**Calculated maximum gap near the Fermi level and change in volume per atom of point defects in crystals that contain potassium**

Listed here are 12 point defects in crystals that contain potassium together with their maximum gap near the Fermi level and change in volume per atom. All values were obtained from PBEsol calculations carried out in the unnamed plane-wave code.

| crystal | crystal structure | defect | max. gap near the Fermi level (eV) | change in volume (%) |
|---|---|---|---|---|
| KNaMg2F6 | P4/mmm | Cs-doped, cell of 40 atoms | 6.51 | 2.010 |
| K4BrCl3 | R-3m | Ca-doped, +1% biaxial strain in the (0001) plane, cell of 32 atoms | 4.24 | 0.647 |
| K2Na3Br5 | I4/mmm | Cs-doped, cell of 50 atoms | 3.96 | 1.814 |
| KLi4NbO5 | P-1 | Mo-doped, cell of 44 atoms | 2.76 | -0.147 |
| KSbO3 | R-3 | Pb-doped, cell of 40 atoms | 2.63 | 1.502 |
| KBi2SbO6 | R3 | P-doped, cell of 40 atoms | 2.56 | -3.012 |
| K2PdCl4 | P4/mmm | Na-doped, cell of 28 atoms | 1.87 | -2.186 |
| KNaLi6Pb2O8 | P1 | Ag-doped, cell of 36 atoms | 1.29 | 2.844 |
| Cs3K2AgSb2 | R-3m | Cd-doped, cell of 32 atoms | 0.92 | 1.323 |
| K4ZnP2 | R-3m | Sr-doped, cell of 28 atoms | 0.91 | -1.194 |
| K2NbSbO6 | Pmm2 | Sr-doped, cell of 40 atoms | 0.48 | 1.986 |
| KPd2O3 | R-3m | Na-doped, cell of 48 atoms | 0.23 | -1.073 |

At 2.844 %, Ag-doped KNaLi6Pb2O8 has the largest change in volume per atom in the table, and P-doped KBi2SbO6, at -3.012 %, has the smallest. Within this set, the change in volume per atom does not follow the maximum gap near the Fermi level in any recognizable way. Cd-doped Cs3K2AgSb2 and Sr-doped K4ZnP2 have nearly the same maximum gap near the Fermi level (0.92 eV and 0.91 eV), but their change in volume per atom differs clearly: 1.323 % against -1.194 %.